### Point defects in crystals that contain gallium and their calculated change in volume per atom and distance to the site's neighbours

The table below gives the change in volume per atom and distance to the site's neighbours of 6 point defects in crystals that contain gallium. I calculated all values with AM05 in SIESTA.

| crystal | crystal structure | defect | change in volume (%) | mean distance to neighbours (Å) |
|---|---|---|---|---|
| Al3Ga2P5 | R3m | 25% Si | −0.9 | 2.303 |
| GaInSb2 | Cm | 8.33% Te | 1.5 | 2.855 |
| GaSb | wurtzite | 25% Te | 3.2 | 2.721 |
| AgGaS2 | I-42d | 25% Zn | 0.8 | 2.349 |
| Ga2AsP | R3m | 12.5% Si | 0.5 | 2.386 |
| Ga5Pd | I4/mcm | Au-doped, cell of 24 atoms | 1.7 | 2.720 |

The change in volume per atom ranges from −0.9 % for Al3Ga2P5 with 25% Si to 3.2 % for GaSb with 25% Te. The table shows a general trend of larger changes in volume per atom in crystals with larger distances to the site's neighbours. Compared with GaSb with 25% Te, GaInSb2 with 8.33% Te has a larger distance to the site's neighbours, 2.855 Å against 2.721 Å. Its change in volume per atom, however, is smaller: 1.5 % for GaInSb2 with 8.33% Te and 3.2 % for GaSb with 25% Te.